**Calculated electronic permittivity, mean nearest-neighbour distance and density for crystals that contain magnesium**

I ran LDA+U calculations in the unnamed plane-wave code for 7 crystals that contain magnesium and collected their electronic permittivity, mean nearest-neighbour distance and density in the table below.

| crystal | structure | electronic relative permittivity | mean nearest-neighbour distance (Å) | density (g/cm³) |
|---|---|---|---|---|
| MgCdTe2 | Pmc2_1 | 6.93 | 2.76 | 4.99 |
| La2MgHfO6 | R-3 | 4.81 | 2.10 | 7.66 |
| SrMgTi2O6 | Fm-3m | 5.75 | 2.07 | 4.51 |
| MgTiO3 | cubic perovskite | 5.79 | 2.05 | 3.69 |
| La2MgTiO6 | R-3 | 5.18 | 2.03 | 6.35 |
| La2MgGeO6 | R-3 | 4.76 | 2.00 | 6.93 |
| La2MgSiO6 | R-3 | 4.73 | 1.94 | 6.66 |

In general, a higher electronic permittivity goes with a larger mean nearest-neighbour distance in this set, with some exceptions. An example against the trend: MgTiO3 has a higher electronic permittivity than La2MgHfO6, 5.79 compared with 4.81, and still a smaller mean nearest-neighbour distance, 2.05 Å compared with 2.10 Å.